For 10 crystals that contain fluorine, the band gaps were calculated with optB86b-vdW in VASP 6.6.1 and are given in the table. Relaxation of the structures was done first, with PBEsol. The mean atomic mass column follows directly from each formula. Some of these crystals exist only on paper. Calculations of this kind cannot tell which ones can be made.

| crystal | structure | mean atomic mass (u) | band gap (eV) |
|---|---|---|---|
| Cd3Br2Cl2F2 | Fmmm | 67.33 | 2.2 |
| RbCdF3 | cubic perovskite | 50.97 | 3.2 |
| Ba2GePbF12 | C2/m | 48.90 | 3.4 |
| CsHClF | Ima2 | 47.09 | 5.2 |
| Rb2MnAgF6 | Fm-3m | 44.77 | 0.0 |
| MnNiF4 | P4/nbm | 31.60 | 0.0 |
| Na3InF6 | Fm-3m | 29.78 | 4.9 |
| Na4MnSiF12 | R-3m | 22.39 | 2.4 |
| Na4VSiF12 | R-3m | 22.16 | 0.0 |
| KHF2 | I4/mcm | 19.53 | 7.2 |

Averaged over the 3 crystals that contain manganese, the band gap is 0.8 eV. For the remaining crystals it is 3.7 eV. Sorting by mean atomic mass gives no recognisable order in band gap.